# Density and volume per atom of crystals that contain tungsten

Using PET-OMAD-S as implemented in UPET, we obtain the density and volume per atom of 9 crystals that contain tungsten, shown in the table. The calculations do not produce the mean atomic mass, which follows from the chemical formula.

\begin{tabular}{lrrrr}
\hline
crystal & structure & density (g/cm³) & mean atomic mass (u) & volume per atom (Å³) \\
\hline
TaW3 & Pm-3n & 18.491 & 183.1 & 16.444 \\
WPb3O6 & Fm-3m & 9.564 & 90.1 & 15.651 \\
Ta3WS8 & Cmmm & 7.116 & 81.9 & 19.119 \\
Hf2WSiC4 & P3m1 & 9.460 & 77.1 & 13.536 \\
CaW2O6 & P-31m & 7.231 & 56.0 & 12.853 \\
WTeO6 & P4/mbm & 6.167 & 50.9 & 13.713 \\
Sr2MgWO6 & I4/m & 6.484 & 47.9 & 12.276 \\
AlWO4 & Cmmm & 7.659 & 45.8 & 9.930 \\
CrWO6 & Cmm2 & 5.279 & 41.5 & 13.046 \\
\hline
\end{tabular}

TaW3 has the highest density in the table (18.491 g/cm³), and CrWO6 has the lowest density (5.279 g/cm³). The data show a broad trend in which the mean atomic mass is higher where the density is higher.

AlWO4 departs from this trend: its density is higher than that of Ta3WS8 (7.659 g/cm³ against 7.116 g/cm³), yet its mean atomic mass is lower (45.8 u against 81.9 u). Ta3WS8 is less dense than AlWO4 despite its heavier atoms. The reason lies in the volume per atom, 19.119 Å³ for Ta3WS8 against 9.930 Å³ for AlWO4, which more than offsets the extra mass because density equals mean atomic mass over volume per atom. The mean density is 7.064 g/cm³ among the 6 crystals that contain oxygen and 11.689 g/cm³ among the others.